This table brings together 10 crystals of the CsCl type and reports their band gap and lattice parameter a, which we compute with LAK in VASP 6.6.1. The formula alone determines the mean atomic mass, so this column is not a calculated result.

\begin{tabular}{lrrr}
\hline
crystal & band gap (eV) & a (Å) & mean atomic mass (u) \\
\hline
ZrIr & 0.00 & 3.3320 & 141.72 \\
MgSc & 0.00 & 3.6153 & 34.63 \\
AlCo & 0.00 & 2.8476 & 42.96 \\
OsSi & 0.00 & 2.9457 & 109.16 \\
AlCu & 0.00 & 2.9848 & 45.26 \\
CsI & 4.47 & 4.6222 & 129.91 \\
KBr & 4.92 & 3.9628 & 59.50 \\
RbBr & 4.98 & 4.1176 & 82.69 \\
CsBr & 5.26 & 4.3253 & 106.41 \\
CsCl & 5.90 & 4.1342 & 84.18 \\
\hline
\end{tabular}

The band gap drops step by step as one element descends its group: CsCl 5.90 eV, CsBr 5.26 eV, CsI 4.47 eV. The band gap and the lattice parameter a mostly rise together in this table.

Compare RbBr with CsI: the band gap of RbBr, 4.98 eV, exceeds that of CsI, 4.47 eV, yet the lattice parameter a of RbBr, 4.1176 Å, is smaller than the 4.6222 Å of CsI. The 3 crystals that contain caesium have a mean band gap of 5.21 eV, the others one of 1.41 eV.